Computed density of states near the Fermi level, distance to the site's neighbours and change in volume per atom of point defects in crystals that contain gold

We compute the density of states near the Fermi level, distance to the site's neighbours and change in volume per atom of 9 point defects in crystals that contain gold with PBE, using GPAW, and collect the results in the table.

```
crystal   crystal structure                                                               defect  DOS within 0.4 eV of the Fermi level (states/eV per atom)  mean distance to neighbours (Å)  change in volume (%)
Be5Au                 F-43m                                                              2.5% Si                                                       0.17                            2.237                   1.8
GaAu                   Pnma                                                             6.25% Pt                                                       0.28                            2.831                  -1.1
GaAuTe2                P3m1                                                             11.1% Zn                                                       0.30                            2.759                  -0.8
CuAu3                P4/mmm  In-doped, +1.5% biaxial strain in the (001) plane, cell of 32 atoms                                                       0.30                            2.902                   0.6
LiCuAu                 Imma                                                               25% Al                                                       0.33                            3.097                  -1.5
In7Au4Bi               Amm2                                                             14.3% Sn                                                       0.35                            2.914                   0.5
LuInAu2             Heusler                                                               25% Sc                                                       0.39                            2.936                  -1.4
AuSn4                  Ccce                                                             16.7% Ag                                                       0.44                            2.933                   0.4
LuAu              CsCl type                                                             6.25% Zr                                                       0.58                            2.975                  -0.6
```

The density of states near the Fermi level ranges from 0.17 states/eV per atom for Be5Au with 2.5% Si to 0.58 states/eV per atom for LuAu with 6.25% Zr. Crystals with a higher density of states near the Fermi level mostly have a larger distance to the site's neighbours as well. One exception involves AuSn4 with 16.7% Ag and LiCuAu with 25% Al. The density of states near the Fermi level of AuSn4 with 16.7% Ag is higher (0.44 states/eV per atom against 0.33 states/eV per atom), but its distance to the site's neighbours is smaller (2.933 Å against 3.097 Å).